### Crystals that contain titanium: density of states near the Fermi level and formation energy

Included here are 16 crystals that contain titanium, each with its density of states near the Fermi level and formation energy. The calculations were carried out in VASP 6.6.1 at the PBEsol level.

| crystal | structure | DOS within 0.2 eV of the Fermi level (states/eV per atom) | formation energy (eV/atom) |
|---|---|---|---|
| Zr2HfTiSi4 | Pm | 0.268 | -0.9334 |
| Hf2Ti3C2N3 | Cm | 0.305 | -1.5690 |
| TiTa2VC4 | Pmmm | 0.375 | -0.7018 |
| Ti2NiPdSi4 | Pm | 0.456 | -0.5146 |
| Ti2NbVN4 | C2/m | 0.475 | -1.5827 |
| La2TiBiO6 | P4/mmm | 0.542 | -2.4134 |
| TiMoN2 | R3m | 0.544 | -0.9202 |
| TiNbAl2Ru4 | R-3m | 0.547 | -0.6967 |
| CaTi2S4 | C2/m | 0.586 | -1.6462 |
| HfTiCo4Ge4 | Cmmm | 0.650 | -0.4215 |
| TiMo2N | P6_3/mmc | 0.681 | -0.2300 |
| Ti2TaPdSi4 | Pmmm | 0.697 | -0.4666 |
| TiAlPt4 | F-43m | 0.729 | -0.3809 |
| Ti2W2CN | I-4m2 | 0.753 | -0.6128 |
| TiRh | R-3m | 0.979 | -0.4765 |
| TiCo4Ge | P-6m2 | 1.008 | -0.1917 |

- Of the crystals listed, Zr2HfTiSi4 has the lowest density of states near the Fermi level (0.268 states/eV per atom) and TiCo4Ge the highest (1.008 states/eV per atom).
- Crystals with a higher formation energy generally also have a higher density of states near the Fermi level, although the pattern is not without exceptions.
- The trend does not hold for TiTa2VC4 and CaTi2S4. Although TiTa2VC4 has the higher formation energy of the two (-0.7018 eV/atom versus -1.6462 eV/atom), its density of states near the Fermi level of 0.375 states/eV per atom is lower than that of CaTi2S4 (0.586 states/eV per atom).
- Of the crystals in the table, 3 contain hafnium. Their mean density of states near the Fermi level is 0.408 states/eV per atom, whereas the others average 0.644 states/eV per atom.

Please bear in mind that some of these crystals exist only on paper, and calculations like these do not show which can be made.